### A look at minimum direct gaps across crystals of three elements

We calculated minimum direct gaps for 7 crystals of three elements with RS-DDH, using VASP 6.6.1, and put the results in the table below. The geometries come from an earlier relaxation with HSE06. Just to be clear, the mean atomic mass comes from the formula, not from the calculations.

| crystal | structure | mean atomic mass (u) | minimum direct gap (eV) |
|---|---|---|---|
| Bi2SO2 | Pnnm | 96 | 1.980 |
| CsRbS | P4/nmm | 83 | 3.575 |
| AgGaS2 | I-42d | 60 | 2.177 |
| LaYO3 | cubic perovskite | 55 | 3.638 |
| LaAlO3 | cubic perovskite | 43 | 5.429 |
| RbLiS | P4/nmm | 41 | 4.646 |
| NaNbO3 | P4mm | 33 | 4.346 |

- Crystals with a larger minimum direct gap mostly have a lower mean atomic mass.
- It doesn't hold for LaAlO3 compared with NaNbO3. Its minimum direct gap is larger (5.429 eV against 4.346 eV), yet its mean atomic mass, at 43 u, is higher than that of NaNbO3, at 33 u.
- If you only looked at minimum direct gap, you'd call CsRbS (3.575 eV) and LaYO3 (3.638 eV) alike. Their mean atomic mass of 83 u and 55 u says otherwise.
- Averaged over the 4 crystals that contain sulfur, minimum direct gap comes to 3.095 eV. For all the others it's 4.471 eV.
- The range of minimum direct gap runs from 1.980 eV for Bi2SO2 up to 5.429 eV for LaAlO3.